**Bulk modulus, volume per atom, shear modulus and transverse speed of sound across crystals that contain tin**

VASP 6.6.1 calculations with BEEF-vdW gave the bulk modulus, volume per atom, shear modulus and transverse speed of sound of the 6 crystals that contain tin set out in the table.

```
crystal    structure  bulk modulus (GPa)  volume per atom (Å³)  shear modulus (GPa)  transverse speed of sound (km/s)
MgSnPbTe3       P3m1               38.56                  32.6                 21.0                              1.84
MgSnPbS3        P3m1               56.82                  23.8                 29.6                              2.39
SnO2           I-42d               14.79                  22.7                  5.5                              1.22
FeSn       CsCl type              137.54                  15.4                 42.1                              2.12
MgSn3C4N8       R-3m               62.83                  15.4                 23.9                              2.56
Fe2CoSn        F-43m              148.28                  13.5                 59.3                              2.59
```

The transverse speed of sound is highest for Fe2CoSn (2.59 km/s) and lowest for SnO2 (1.22 km/s). By and large, the bulk modulus rises with the transverse speed of sound. Crystals whose transverse speed of sound is higher tend to have a bulk modulus that is higher. MgSnPbS3 goes against this: its transverse speed of sound is higher than that of FeSn (2.39 km/s against 2.12 km/s), yet its bulk modulus is lower (56.82 GPa against 137.54 GPa). With a transverse speed of sound of 2.56 km/s, MgSn3C4N8 is very near Fe2CoSn at 2.59 km/s. The bulk modulus is another matter: 62.83 GPa against 148.28 GPa.